## Table of c-axis product of resistivity and mean free path, basal-plane Drude plasma energy and minimum optical phonon frequency for crystals that contain nickel

All values of c-axis product of resistivity and mean free path, basal-plane Drude plasma energy and minimum optical phonon frequency in this table come from r2SCAN calculations performed with the unnamed code on 10 crystals that contain nickel.

| crystal | structure | c-axis product of resistivity and mean free path (×10⁻¹⁶ Ω m²) | basal-plane Drude plasma energy (eV) | min. optical phonon at Γ (cm⁻¹) |
|---|---|---|---|---|
| NiRu | R-3m | 5.02 | 8.090 | 140 |
| NiIr3 | P4/mmm | 5.58 | 7.989 | 106 |
| NiAgIr2 | P4/mmm | 6.12 | 7.164 | 102 |
| AlNi | R-3m | 6.82 | 5.544 | 199 |
| AlNiCu | P3m1 | 8.09 | 5.505 | 109 |
| NiCu2Ag | P4/mmm | 8.52 | 5.832 | 125 |
| In2Ni | P4/mmm | 8.82 | 6.635 | 78 |
| Al3CoNiPt | P4mm | 13.49 | 5.060 | 84 |
| NiSn | NiAs type | 14.16 | 7.853 | 135 |
| Al2NiRu | P4/mmm | 17.97 | 5.212 | 170 |

Within this set, the minimum optical phonon frequency does not follow the basal-plane Drude plasma energy in any obvious way. Despite nearly equal basal-plane Drude plasma energy (5.544 eV for AlNi, 5.505 eV for AlNiCu), these two crystals differ clearly in minimum optical phonon frequency (199 cm⁻¹ and 109 cm⁻¹).